Crystals that contain nitrogen: volume per atom and formation energy

Below are 14 crystals that contain nitrogen. The columns give their volume per atom and formation energy. These values come from PBEsol calculations in Quantum ESPRESSO 7.5. The mean atomic mass is not a calculated result. It follows from the formula.

| crystal | structure | volume per atom (Å³) | mean atomic mass (u) | formation energy (eV/atom) |
|---|---|---|---|---|
| TiSi2GeN4O2 | P1 | 13.51 | 26.5 | −1.4906 |
| Ti3NbN4 | R-3m | 9.60 | 36.6 | −1.7780 |
| HfSi3Ge2N8 | Cm | 9.74 | 37.1 | −0.7547 |
| Al2Ga3InN6 | Pm | 11.70 | 38.5 | −0.7568 |
| Sc3In2N5 | Immm | 11.73 | 43.5 | −1.1762 |
| Ga4PN3 | P3m1 | 13.27 | 44.0 | −0.3663 |
| KYCdN2 | P-4m2 | 21.83 | 53.7 | −0.4120 |
| Ti3InN | Pm-3m | 14.28 | 54.5 | −1.0035 |
| Zr4CN2 | I-4m2 | 13.86 | 57.8 | −1.4153 |
| Zr2Hf2VN5 | R-3m | 10.98 | 66.0 | −1.7850 |
| Al2In4Sb4PN | P-4m2 | 27.25 | 87.1 | 0.0333 |
| Hf4NbN5 | I4/mmm | 11.21 | 87.7 | −1.8139 |
| Hf3CN2 | C2/m | 11.67 | 95.9 | −1.6928 |
| In4Sb3N | P-43m | 28.64 | 104.8 | 0.1230 |

In4Sb3N has the largest volume per atom in the table, at 28.64 Å³. Ti3NbN4 has the smallest, at 9.60 Å³. Crystals with a larger volume per atom mostly have a higher formation energy as well. This is a tendency, not a strict rule. Compare TiSi2GeN4O2 with HfSi3Ge2N8. The volume per atom is larger for TiSi2GeN4O2, at 13.51 Å³ against 9.74 Å³. The formation energy of TiSi2GeN4O2, −1.4906 eV/atom, is nevertheless lower than that of HfSi3Ge2N8, −0.7547 eV/atom. The 5 crystals that contain indium have a mean volume per atom of 18.72 Å³. The remaining crystals average 12.85 Å³. Ti3NbN4 and HfSi3Ge2N8 have nearly the same volume per atom, 9.60 Å³ and 9.74 Å³. Their formation energy differs clearly, −1.7780 eV/atom against −0.7547 eV/atom.